### Table of lattice parameter a and Fermi velocity for crystals of the Cu3Au type

Using the unnamed code, I obtained the lattice parameter a and Fermi velocity of 11 crystals of the Cu3Au type at the r2SCAN+rVV10 level. These calculated values are listed in the table. Unlike the other columns, the mean atomic mass is not a result of the calculations but is fixed by the formula.

| crystal | a (Å) | mean Fermi velocity (×10⁵ m/s) | mean atomic mass (u) |
|---|---|---|---|
| Ni3Si | 3.456 | 1.59 | 51 |
| Ni3Ge | 3.520 | 1.53 | 62 |
| Co3W | 3.555 | 3.35 | 90 |
| Ni3Pt | 3.609 | 3.02 | 93 |
| Fe3Pd | 3.721 | 3.23 | 68 |
| Fe3Pt | 3.731 | 3.13 | 91 |
| PdRu3 | 3.796 | 5.38 | 102 |
| PtRu3 | 3.806 | 6.38 | 125 |
| Mg3Al | 4.351 | 10.49 | 25 |
| Mg3Sc | 4.498 | 4.78 | 29 |
| LuMg3 | 4.581 | 5.83 | 62 |

I observe a general tendency for the Fermi velocity to be higher in crystals whose lattice parameter a is larger, with some exceptions. An exception is Fe3Pt: its lattice parameter a of 3.731 Å is larger than that of Co3W (3.555 Å), but its Fermi velocity is lower, 3.13 ×10⁵ m/s compared with 3.35 ×10⁵ m/s. Splitting the table, the 3 crystals that contain magnesium average 4.477 Å in lattice parameter a, while the others average 3.649 Å. The lattice parameter a ranges from 3.456 Å for Ni3Si to 4.581 Å for LuMg3.